# Calculated effective hole mass, band gap and volume per atom of crystals that contain chlorine

The table below lists the effective hole mass, band gap and volume per atom of 8 crystals that contain chlorine, all calculated with r2SCAN in VASP.

```
crystal     structure  hole mass (mₑ)  band gap (eV)  volume per atom (Å³)
CsSnICl2       P4/mmm             0.1           0.53                 39.28
Rb2CuSbCl6      Fm-3m             0.4           0.85                 27.16
AuCl         I4_1/amd             0.5           2.15                 25.73
PbBrCl           Cmmm             1.0           3.07                 35.97
CsICl2           R-3m             1.5           2.56                 36.11
Ca2Cl2O          Cmmm             1.5           4.10                 20.81
Au5Cl4F        I4/mmm             1.8           1.21                 27.65
K5Br2Cl3         C2/m             1.9           5.27                 33.03
```

In general, a larger band gap goes along with a larger effective hole mass in this set. The tendency does not hold for every pair. PbBrCl has the larger band gap (3.07 eV against 1.21 eV for Au5Cl4F), yet its effective hole mass of 1.0 mₑ is smaller than that of Au5Cl4F, at 1.8 mₑ.